For 12 crystals of two elements, density of states near the Fermi level and maximum atomic spin moment were calculated with PW91 using PySCF. The results are listed below. Geometries come from an earlier relaxation with PBEsol.

| crystal | DOS within 0.2 eV of the Fermi level (states/eV per atom) | max. spin moment of an atom (μB) |
|---|---|---|
| Ni3Pt (Cu3Au type) | 1.510 | 0.70 |
| SmS (rock salt) | 0.578 | 5.97 |
| GdP (rock salt) | 0.115 | 7.06 |
| MnTe (NiAs type) | 0.840 | 3.91 |
| VSn2 (P6_422) | 0.572 | 1.03 |
| Fe3Pt (Cu3Au type) | 1.058 | 2.75 |
| MnSe (NiAs type) | 0.601 | 4.13 |
| GdAs (rock salt) | 0.118 | 6.98 |
| Mn3Pt (Cu3Au type) | 1.124 | 0.82 |
| GdN (rock salt) | 0.046 | 7.12 |
| FeNi (P4/mmm) | 0.591 | 2.75 |
| MnS (NiAs type) | 0.639 | 2.25 |

In most pairs of crystals, the one with the larger maximum atomic spin moment has the lower density of states near the Fermi level. MnTe and VSn2 do not fit this pattern. Maximum atomic spin moment is larger for MnTe (3.91 μB against 1.03 μB), while its density of states near the Fermi level is higher (0.840 states/eV per atom against 0.572 states/eV per atom). Density of states near the Fermi level shows no steady trend down the group: MnS 0.639 states/eV per atom, MnSe 0.601 states/eV per atom, MnTe 0.840 states/eV per atom.